# Results for crystals that contain gadolinium: formation energy, net spin moment per atom, mean nearest-neighbour distance and density

This table lists the formation energy, net spin moment per atom, mean nearest-neighbour distance and density of 11 crystals that contain gadolinium, as calculated with PBE in VASP 6.6.1.

```
crystal               formation energy (eV/atom)  net moment per atom (μB)  mean nearest-neighbour distance (Å)  density (g/cm³)
GdNbO4 (Cmmm)                              -3.00                       1.2                               2.0417            6.268
GdInO3 (C2/m)                              -2.44                       1.4                               2.1749            7.108
KGdSeO (R3m)                               -2.11                       1.8                               2.6976            5.290
GdSeS (P4/nmm)                             -1.69                       2.3                               2.8277            6.764
GdN (rock salt)                            -1.59                       3.5                               2.4918            9.191
GdCuSb (P6_3/mmc)                          -0.70                       2.5                               2.7746            8.342
GdY2SbC (P4/mmm)                           -0.68                       1.4                               2.6455            6.643
GdInN2 (R-3m)                              -0.66                       1.8                               2.4199            8.750
Gd3SnC (Pm-3m)                             -0.64                       4.3                               2.6790            8.258
GdGa2Cu (Cmmm)                             -0.51                       1.8                               2.6128            7.816
Gd2Al4Ga4Co (P4/mmm)                       -0.43                       1.2                               2.7554            6.251
```

Averaged over the 3 crystals that contain oxygen, the net spin moment per atom is 1.5 μB. For the rest it is 2.4 μB. Density and net spin moment per atom tend to rise together here: a larger net spin moment per atom mostly comes with a higher density. Not every pair follows this. For KGdSeO, the net spin moment per atom is larger than for GdInO3 (1.8 μB against 1.4 μB), but the density is lower (5.290 g/cm³ against 7.108 g/cm³).